## Films that contain oxygen: minimum direct gap and electron affinity

The values below are calculated with PBE in SIESTA and cover the minimum direct gap and electron affinity of 9 films that contain oxygen. All crystal structures are relaxed beforehand with LDA.

```
crystal        crystal structure    film  minimum direct gap (eV)  electron affinity (eV)
SnSiO4(010)                 Cmmm  12.7 Å                     1.74                   5.519
GaAgO2(11-20)               P3m1   6.2 Å                     0.95                   5.102
Ga2O3(100)                  C2/m  17.7 Å                     2.40                   4.524
ZrTiO4(100)                 P2_1  14.5 Å                     2.50                   4.496
CdSnO3(0001)                 R-3   9.9 Å                     1.85                   4.381
SiO2(001)               P4_12_12  10.3 Å                     4.02                   3.946
CaMoO4(001)               I4_1/a  11.1 Å                     3.24                   3.861
ZrHfO4(010)                 Pmmn   7.1 Å                     3.53                   2.102
ZrO2(010)                 P2_1/c   5.2 Å                     2.49                   1.020
```

- Of all crystals listed, SiO2(001) shows the largest minimum direct gap, at 4.02 eV, while GaAgO2(11-20) shows the smallest, at 0.95 eV.
- The electron affinity and the minimum direct gap run in opposite directions, with a larger electron affinity generally going with a smaller minimum direct gap.
- The tendency does not hold for SiO2(001) and ZrO2(010). With an electron affinity of 3.946 eV, SiO2(001) exceeds ZrO2(010) (1.020 eV) in this respect, but its minimum direct gap of 4.02 eV is larger than that of ZrO2(010), which is 2.49 eV.